# Density and mean nearest-neighbour distance of crystals that contain magnesium

Collected here are 10 crystals that contain magnesium together with their density and mean nearest-neighbour distance, as calculated in VASP 6.6.1 with PBEsol. Unlike the other columns, the mean atomic mass is not calculated but taken from the chemical formula.

\begin{tabular}{lrrrr}
\hline
crystal & structure & density (g/cm³) & mean atomic mass (u) & mean nearest-neighbour distance (Å) \\
\hline
MgZnAg6 & P4/mmm & 9.31 & 92 & 2.8251 \\
MgPb7S8 & P2/m & 7.27 & 108 & 2.8341 \\
MgGeO3 & Pnma & 5.20 & 29 & 1.9260 \\
MgGeSbN & P3m1 & 4.72 & 58 & 2.1208 \\
Na2MgGeO4 & C2/m & 4.17 & 26 & 2.0438 \\
Mg14CoCuO16 & P4/mmm & 4.01 & 22 & 2.0835 \\
LuMg3Sc2 & P-3m1 & 4.00 & 56 & 3.0989 \\
BaLi2MgP2O8 & P-3 & 3.90 & 26 & 1.7412 \\
Mg2SeS & P4/nmm & 3.52 & 40 & 2.5860 \\
Mg8Se5S3 & R3m & 2.88 & 43 & 2.5015 \\
\hline
\end{tabular}

The mean atomic mass and the mean nearest-neighbour distance largely go together: a higher mean atomic mass usually comes with a larger mean nearest-neighbour distance. One exception is MgZnAg6, which has a higher mean atomic mass than LuMg3Sc2 (92 u against 56 u) but a smaller mean nearest-neighbour distance (2.8251 Å against 3.0989 Å). Another counterexample follows from comparing MgGeO3 with Mg14CoCuO16. Although the mean atomic mass of MgGeO3 is higher (29 u against 22 u), the mean nearest-neighbour distance of MgGeO3 is smaller, with 1.9260 Å compared with 2.0835 Å for Mg14CoCuO16. The largest mean nearest-neighbour distance belongs to LuMg3Sc2 (3.0989 Å) and the smallest to BaLi2MgP2O8 (1.7412 Å).